# Crystals of two elements compared by formation energy, density and mean nearest-neighbour distance

The table below lists the calculated formation energy, density and mean nearest-neighbour distance of 10 crystals of two elements. All values were obtained with SevenNet-0 in SevenNet.

```
crystal  structure  formation energy (eV/atom)  density (g/cm³)  mean nearest-neighbour distance (Å)
PbBi       WC type                      0.0283            10.86                               3.5173
PbBi     CsCl type                      0.0452            10.78                               3.4659
NbMo          Cmmm                     -0.1515             9.22                               2.7879
TiPt     CsCl type                     -0.8759            12.52                               2.7561
PdRu          R-3m                      0.2247            11.73                               2.7324
ZrNi          Cmcm                     -0.4302             7.41                               2.6365
Co2Rh        P-3m1                      0.0520            10.10                               2.4740
Fe2S3         R-3c                     -0.4283             4.90                               2.2376
Nb2C         Fd-3m                     -0.5168             7.62                               2.2029
Ti2O3         R-3c                     -2.9315             4.52                               2.0231
```

The mean nearest-neighbour distance and the density tend to rise together: a larger mean nearest-neighbour distance usually comes with a higher density. Against this trend, PbBi (WC type) has a larger mean nearest-neighbour distance than TiPt (3.5173 Å versus 2.7561 Å), and still the density of PbBi (WC type) is lower: 10.86 g/cm³ against 12.52 g/cm³. The comparison of PbBi (CsCl type) with PdRu also runs against the tendency. Although the mean nearest-neighbour distance of PbBi (CsCl type) is larger (3.4659 Å against 2.7324 Å), its density of 10.78 g/cm³ is lower than the 11.73 g/cm³ found for PdRu. The mean nearest-neighbour distance ranges from 2.0231 Å for Ti2O3 to 3.5173 Å for PbBi (WC type). Although NbMo and TiPt are very close in mean nearest-neighbour distance, at 2.7879 Å and 2.7561 Å, their values of the density, 9.22 g/cm³ and 12.52 g/cm³, are clearly apart.